Table of maximum shift of a host atom, outward shift of the neighbours and gap between filled and empty levels for selenium vacancies in crystals that contain sulfur

PBEsol calculations in Quantum ESPRESSO supplied the maximum shift of a host atom, outward shift of the neighbours and gap between filled and empty levels of the 14 selenium vacancies in crystals that contain sulfur in the following table.

```
crystal     crystal structure                                                               defect  max. shift of a host atom (Å)  mean outward shift of neighbours (Å)  gap between filled and empty levels (eV)
Hg6Te3Se2S               P3m1                           Se vacancy (site 2 of 2), cell of 35 atoms                            1.9                                 -0.03                                       0.0
Cd3Se2S                    Cm                           Se vacancy (site 4 of 4), cell of 23 atoms                            0.9                                 -0.25                                       1.2
Zn3TeSeS                 P3m1                                         Se vacancy, cell of 23 atoms                            0.8                                 -0.14                                       0.4
Hg2SeS                  P-4m2                                         Se vacancy, cell of 31 atoms                            0.8                                 -0.14                                       0.4
Zn2SeS                  P-4m2  Se vacancy, +2% biaxial strain in the (001) plane, cell of 31 atoms                            0.7                                 -0.18                                       1.8
Cd3SeS2                  P31m                                         Se vacancy, cell of 35 atoms                            0.6                                 -0.29                                       1.4
ZnCd2SeS2                P3m1                                         Se vacancy, cell of 23 atoms                            0.6                                 -0.31                                       1.2
Zn3CdSeS3                P3m1                                         Se vacancy, cell of 31 atoms                            0.6                                 -0.27                                       1.5
Cd4Se3S                 P-43m                                         Se vacancy, cell of 31 atoms                            0.5                                 -0.48                                       1.4
TiSeS                       –                                  Se vacancy, sheet, cell of 35 atoms                            0.3                                  0.33                                       0.0
Pb3SeS2                 P-3m1                                         Se vacancy, cell of 23 atoms                            0.1                                 -0.07                                       0.0
CdPb2SeS2               P-3m1                                         Se vacancy, cell of 23 atoms                            0.1                                 -0.11                                       0.4
Pb2SeS                 P4/mmm                                         Se vacancy, cell of 31 atoms                            0.1                                 -0.10                                       0.0
Cd2SeS                 P4/mmm                                         Se vacancy, cell of 31 atoms                            0.1                                  0.03                                       0.0
```

No crystal in the table exceeds the Se vacancy in TiSeS in outward shift of the neighbours (0.33 Å), and none falls below the Se vacancy in Cd4Se3S (-0.48 Å). On the whole, the outward shift of the neighbours is smaller where the gap between filled and empty levels is larger. A departure from this is found for the Se vacancy in Zn2SeS and the Se vacancy in ZnCd2SeS2. Although the gap between filled and empty levels of the Se vacancy in Zn2SeS is larger (1.8 eV versus 1.2 eV), its outward shift of the neighbours is larger (-0.18 Å versus -0.31 Å).